For 11 crystals of space group F-43m, the maximum zone-centre phonon frequency without LO shift, minimum optical phonon frequency and mean nearest-neighbour distance were computed with PET-OMat-S using UPET, and the results are collected in the following table.

```
crystal   max. phonon at Γ, no LO shift (cm⁻¹)  min. optical phonon at Γ (cm⁻¹)  mean nearest-neighbour distance (Å)
LuYCo4                                   248.3                              107                               2.6506
MnGaCuPt                                 205.8                              103                               2.6382
SrZrPt4                                  222.3                               30                               2.8702
FeCoPd2                                  205.9                              137                               2.6192
AlNiRuW                                  337.5                              141                               2.6047
CaZrPt4                                  240.4                               13                               2.8373
NiAgAu2                                  161.3                              105                               2.7617
InNiCuSn                                 146.8                              -42                               2.8563
BaZrPt4                                  203.6                              -44                               2.9015
CsClO4                                  1011.4                              -39                               1.7913
NbCo4W                                   373.7                              -57                               2.4891
```

The lowest minimum optical phonon frequency was calculated for NbCo4W, -57 cm⁻¹, whereas AlNiRuW reaches the highest minimum optical phonon frequency in the set, 141 cm⁻¹. No tendency linking the mean nearest-neighbour distance to the minimum optical phonon frequency could be identified from these data. In CaZrPt4 13 cm⁻¹, SrZrPt4 30 cm⁻¹, BaZrPt4 -44 cm⁻¹, where one element is exchanged for successive members of the same group, the minimum optical phonon frequency follows no consistent direction. In the table of phonon frequencies, negative values denote imaginary frequencies. Their presence indicates that the structure is not stable in this form. Some of these crystals exist only on paper, and calculations of this kind do not indicate whether the others can be made.